The table lists gap between filled and empty levels and defect formation energy for 11 point defects in crystals that contain sulfur. All values were calculated at the r2SCAN level with GPAW 26.7.0.

```
crystal    crystal structure                                             defect  gap between filled and empty levels (eV)  defect formation energy (eV)
RuS2                    Pa-3                 S-on-Ru antisite, cell of 24 atoms                                       0.0                         7.169
Y2CS                    R-3m                  C-on-S antisite, cell of 28 atoms                                       0.0                         6.684
AlInS3              P6_3/mmc                       In vacancy, cell of 29 atoms                                       0.0                         5.527
Pb6SeS5                 P2/m          S vacancy (site 3 of 3), cell of 23 atoms                                       0.2                         2.556
MgPb2Se2S              P-3m1                        S vacancy, cell of 23 atoms                                       0.8                         2.464
V2SiS2N2               P-6m2                        S vacancy, cell of 27 atoms                                       0.0                         2.272
Sr2SnS4                 Ama2          S vacancy (3-fold site), cell of 27 atoms                                       2.5                         1.791
HgPbTeS                  R3m                        S vacancy, cell of 31 atoms                                       0.1                         1.123
CdPb4Te4S                R3m  Cd-on-Pb antisite (site 1 of 4), cell of 30 atoms                                       0.8                         0.275
Zn3BeS4                  R3m                Zn-on-Be antisite, cell of 32 atoms                                       3.2                         0.189
CdZnS2                 P-4m2                Zn-on-Cd antisite, cell of 32 atoms                                       1.9                        −0.316
```

The highest defect formation energy in the table belongs to the S-on-Ru antisite in RuS2, at 7.169 eV. The lowest belongs to the Zn-on-Cd antisite in CdZnS2, at −0.316 eV. In this table, the defect formation energy tends to drop as the gap between filled and empty levels rises. The S vacancy in MgPb2Se2S breaks the pattern when set beside the S vacancy in HgPbTeS. Its gap between filled and empty levels is larger (0.8 eV against 0.1 eV). Its defect formation energy, however, is higher (2.464 eV against 1.123 eV). The comparison of the S vacancy in Pb6SeS5 with the S vacancy in V2SiS2N2 gives one more exception. Here the S vacancy in Pb6SeS5 has the larger gap between filled and empty levels of the two, at 0.2 eV compared with 0.0 eV. But the S vacancy in Pb6SeS5 has a higher defect formation energy, at 2.556 eV compared with 2.272 eV for the S vacancy in V2SiS2N2. No charged defects are considered. Each energy is for atoms exchanged with the pure elements.